# A table of surface energy and mean nearest-neighbour distance for films that contain tin

The following table gives 10 films that contain tin together with their surface energy and mean nearest-neighbour distance, as obtained from SevenNet-0 calculations run in SevenNet.

```
crystal           crystal structure    film  surface energy (J/m²)  mean nearest-neighbour distance (Å)
GeSnO4(100)                    Cmmm  12.9 Å                   0.94                               1.9273
Sr2HfSnO6(100)                 I4/m   5.7 Å                   0.92                               2.1008
SnSiO4(010)                    Cmmm   6.4 Å                   0.89                               1.8697
Cu3Sn(10-10)               P6_3/mmc   9.7 Å                   0.70                               2.5809
Si3Ge3SnC(010)                   Cm   9.6 Å                   0.67                               2.1802
Si2GeSnC2(11-20)               P3m1   7.0 Å                   0.67                               1.9921
Ni3Sn4(001)                    C2/m  15.0 Å                   0.61                               2.5741
Ni3Sn2Sb2(001)                 C2/m   5.2 Å                   0.48                               2.5217
SnPb2SeS2(11-20)               P3m1   6.4 Å                   0.31                               2.6852
Sn2SeS(100)                  Pmn2_1   4.1 Å                   0.17                               2.6322
```

The surface energy runs against the mean nearest-neighbour distance here. In most pairs of crystals, the one with the larger mean nearest-neighbour distance has the lower surface energy. Not every pair follows this pattern. Compare Cu3Sn(10-10) and Ni3Sn2Sb2(001): Cu3Sn(10-10) has the larger mean nearest-neighbour distance, 2.5809 Å to 2.5217 Å, and still its surface energy, 0.70 J/m², is higher than the 0.48 J/m² of Ni3Sn2Sb2(001). The mean nearest-neighbour distance ranges from 1.8697 Å for SnSiO4(010) up to 2.6852 Å for SnPb2SeS2(11-20).